Table of band gaps for crystals that contain tin

This table gives the band gaps of 9 crystals that contain tin as calculated with RPBE in Quantum ESPRESSO. The geometries come from a prior relaxation with r2SCAN, a method other than the one used for the properties. No calculation enters the mean atomic mass, which follows from the composition given by each formula.

```
crystal    structure  mean atomic mass (u)  band gap (eV)
Au4SnSb           R3                   171           0.00
La5Sn3      P6_3/mcm                   131           0.00
SiGe2Sn        I-42d                    73           0.41
SnO2            Pbcn                    50           1.48
SiSn3O8         Immm                    43           1.58
Ba2TiSnO6     P4/mmm                    54           1.91
Mg2SiSnN4         C2                    31           2.34
Hf2SnPbO6       Amm2                    78           2.43
HfSi2SnO8         P2                    40           3.77
```

The band gap and the mean atomic mass move mostly in opposite directions: a larger band gap usually goes with a lower mean atomic mass. Hf2SnPbO6 and SnO2 go against this tendency: Hf2SnPbO6 has the larger band gap (2.43 eV against 1.48 eV), yet its mean atomic mass is higher, 78 u against 50 u. For the 5 crystals that contain oxygen, the band gap averages 2.23 eV. The others average 0.69 eV.